I ran MACE-MPA-0 calculations in MACE 0.3.16 for 8 crystals of three elements, and the table gives their shear modulus, volume per atom and density. The mean atomic mass in the table is not a result of the calculations. It follows from the formula of each crystal.

```
crystal,structure,shear modulus (GPa),volume per atom (Å³),density (g/cm³),mean atomic mass (u)
CoNiCu2,P4mm,71.9,11.46,8.9,61.18
AlCu2Mo,F-43m,30.2,13.40,7.7,62.51
SrLaSn8,Amm2,17.9,28.63,6.8,117.62
TaSbO5,Amm2,78.6,14.24,6.4,54.67
GdGa3O6,Cm,40.4,12.58,6.1,46.24
ScCrGa2,P4/mmm,40.4,16.58,5.9,59.10
Cu3Se2S,Cmcm,21.8,19.11,5.5,63.44
Sc6InN7,R-3m,136.4,11.73,4.9,34.47
```

In this set, Sc6InN7 has the highest shear modulus and SrLaSn8 the lowest shear modulus, with values of 136.4 GPa and 17.9 GPa. The shear modulus and the mean atomic mass tend to move in opposite directions in this set. An exception to this is CoNiCu2. Its shear modulus (71.9 GPa) is higher than that of GdGa3O6 (40.4 GPa), yet its mean atomic mass (61.18 u) is higher than the 46.24 u of GdGa3O6.